Below are the density of states near the Fermi level, mean nearest-neighbour distance, work function and surface energy of 6 films that contain silicon. All values were calculated with PBE using GPAW.

```json
[
  {"crystal": "BaSi2(11-20)", "crystal structure": "CdI2 type", "film": "6.1 Å", "DOS within 0.2 eV of the Fermi level (states/eV per atom)": 0.57, "mean nearest-neighbour distance (Å)": 2.7811, "work function (eV)": 3.20, "surface energy (J/m²)": 0.53},
  {"crystal": "WSi2(110)", "crystal structure": "I4/mmm", "film": "11.4 Å", "DOS within 0.2 eV of the Fermi level (states/eV per atom)": 0.51, "mean nearest-neighbour distance (Å)": 2.5509, "work function (eV)": 4.29, "surface energy (J/m²)": 2.27},
  {"crystal": "WMoSi4(100)", "crystal structure": "P4/nmm", "film": "4.8 Å", "DOS within 0.2 eV of the Fermi level (states/eV per atom)": 0.87, "mean nearest-neighbour distance (Å)": 2.5536, "work function (eV)": 4.84, "surface energy (J/m²)": 2.59},
  {"crystal": "TiTaSi2(11-20)", "crystal structure": "R-3m", "film": "3.6 Å", "DOS within 0.2 eV of the Fermi level (states/eV per atom)": 0.63, "mean nearest-neighbour distance (Å)": 2.4511, "work function (eV)": 4.40, "surface energy (J/m²)": 1.74},
  {"crystal": "SiC(010)", "crystal structure": "Cm", "film": "5.6 Å", "DOS within 0.2 eV of the Fermi level (states/eV per atom)": 0.27, "mean nearest-neighbour distance (Å)": 1.6891, "work function (eV)": 4.83, "surface energy (J/m²)": 1.36},
  {"crystal": "TaNbSi(11-20)", "crystal structure": "P3m1", "film": "6.7 Å", "DOS within 0.2 eV of the Fermi level (states/eV per atom)": 0.69, "mean nearest-neighbour distance (Å)": 2.5096, "work function (eV)": 3.94, "surface energy (J/m²)": 1.28}
]
```

None of the other crystals reaches the work function of WMoSi4(100), which is 4.84 eV, and none goes below that of BaSi2(11-20), which is 3.20 eV. On the whole, the surface energy follows the work function upward, although some crystals may not fit the trend. SiC(010) and WSi2(110) go against this. The work function of SiC(010) is larger (4.83 eV versus 4.29 eV), but its surface energy, 1.36 J/m², is lower than the 2.27 J/m² of WSi2(110). With a work function of 4.84 eV for WMoSi4(100) and 4.83 eV for SiC(010), the two are close, yet the surface energy is 2.59 J/m² for WMoSi4(100) and 1.36 J/m² for SiC(010).